**Formation energy, density and mean nearest-neighbour distance of crystals of space group P3m1**

For 9 crystals of space group P3m1, the table reports the formation energy, density and mean nearest-neighbour distance. These are calculated values: MACE was used with MACE-MPA-0 throughout. Unlike the other columns, the mean atomic mass was not calculated but taken from the formula of each crystal.

```
crystal	formation energy (eV/atom)	density (g/cm³)	mean atomic mass (u)	mean nearest-neighbour distance (Å)
Ni3PtRu3Ge4	-0.163	10.25	88	2.43
Ga3InAs4	-0.304	5.12	78	2.51
TaMoCN	-0.425	11.63	76	2.19
Al3CoNiCu	-0.487	5.97	44	2.47
Zn2Pb2SeS3	-0.528	5.35	90	2.56
HfMoCN	-0.576	11.00	75	2.21
Zn2CdS3	-0.732	4.25	57	2.38
Ta2Nb4C3N3	-0.777	10.12	68	2.21
Mg3Te2Se	-1.001	3.54	68	2.70
```

Of all crystals in the table, TaMoCN has the highest density (11.63 g/cm³) and Mg3Te2Se the lowest (3.54 g/cm³). There is a tendency, with some exceptions, for the mean nearest-neighbour distance to be smaller in crystals where the density is higher.

Not every pair follows the trend. Al3CoNiCu, whose density is higher than that of Zn2CdS3 (5.97 g/cm³ versus 4.25 g/cm³), has a mean nearest-neighbour distance of 2.47 Å, which is larger than the 2.38 Å found for Zn2CdS3. Averaged over the 3 crystals that contain carbon, the density is 10.92 g/cm³. For the remaining crystals the mean is 5.75 g/cm³.